### Calculated densities for crystals that contain magnesium

Calculated with PBE in VASP: densities of 15 crystals that contain magnesium. The formula alone gives the mean atomic mass. It is not an output of the calculations.

```
crystal,density (g/cm³),mean atomic mass (u)
MgCd3Te2 (R-3m),6.10,102.79
MgSnO4 (F-43m),4.98,34.50
Mg2CdTe3 (P6_3mc),4.29,90.64
Mg2CdSe3 (P1),3.95,66.32
Ba2Mg (P6/mmm),3.69,99.66
Mg5CdSe6 (P3m1),3.57,58.98
Mg2Sn (antifluorite),3.52,55.77
Mg3ZnS4 (Cmmm),3.16,33.32
MgSI (Cmmm),2.85,61.09
MgSc2C2 (P4/mmm),2.48,27.65
MgF (zinc blende),2.25,21.65
Mg2S (I4/mcm),2.22,26.89
BaNaMg6 (Amm2),2.19,38.27
Mg2S (Immm),1.51,26.89
CaMg4 (Pm-3m),1.49,27.46
```

The table shows a tendency: a higher density goes mostly with a higher mean atomic mass. The tendency does not always hold. For MgSnO4, the density is higher than for MgSI (4.98 g/cm³ against 2.85 g/cm³), and still its mean atomic mass is lower (34.50 u against 61.09 u).

The heavier atoms of MgSI would raise its density, but they take up more room: 35.55 Å³ per atom, versus 11.51 Å³ for MgSnO4. Since density is mean atomic mass over volume per atom, this is what makes MgSI the less dense crystal. Of the crystals listed, 4 contain cadmium. For them the density averages 4.48 g/cm³. The remaining crystals average 2.76 g/cm³. 6.10 g/cm³ for MgCd3Te2 is the highest density listed. The lowest is 1.49 g/cm³, for CaMg4.

With PBE, densities usually come out slightly low, since volumes come out slightly larger than measured.